Consider the 11 crystals that contain scandium in the table below, whose mean nearest-neighbour distance and formation energy have been obtained from PBEsol calculations run in VASP. The mean atomic mass is fixed by the formula, so it is not among the calculated results.

| crystal | structure | mean nearest-neighbour distance (Å) | formation energy (eV/atom) | mean atomic mass (u) |
|---|---|---|---|---|
| Ca3Sc2HfO9 | P-3m1 | 2.14 | −2.957 | 36 |
| Sc5MnAl2C2 | I4/mmm | 2.32 | −0.486 | 36 |
| LuSc3Os8 | P3m1 | 2.69 | −0.359 | 153 |
| ScNbSiGeTe8 | Cm | 2.70 | −0.377 | 105 |
| Sc6In2CN | Fm-3m | 2.41 | −0.992 | 53 |
| Cs6Y2ScAs3Se3 | P-62m | 3.06 | −0.648 | 99 |
| ScAlN2 | P-3m1 | 2.13 | −1.666 | 25 |
| ScAl2In2N5 | I-4m2 | 2.01 | −0.875 | 40 |
| ScTi2B6 | R-3m | 1.97 | −1.036 | 23 |
| ScHfMn4 | F-43m | 2.56 | −0.234 | 74 |
| ScVCd2O6 | P4/mmm | 2.03 | −1.882 | 42 |

The mean nearest-neighbour distance is largest for Cs6Y2ScAs3Se3, at 3.06 Å, and smallest for ScTi2B6, at 1.97 Å. As a rule, though not without exceptions, a higher mean atomic mass goes together with a larger mean nearest-neighbour distance in this table. ScVCd2O6 and Sc5MnAl2C2 go against this tendency. ScVCd2O6 has the higher mean atomic mass (42 u against 36 u), yet its mean nearest-neighbour distance is smaller: 2.03 Å against 2.32 Å.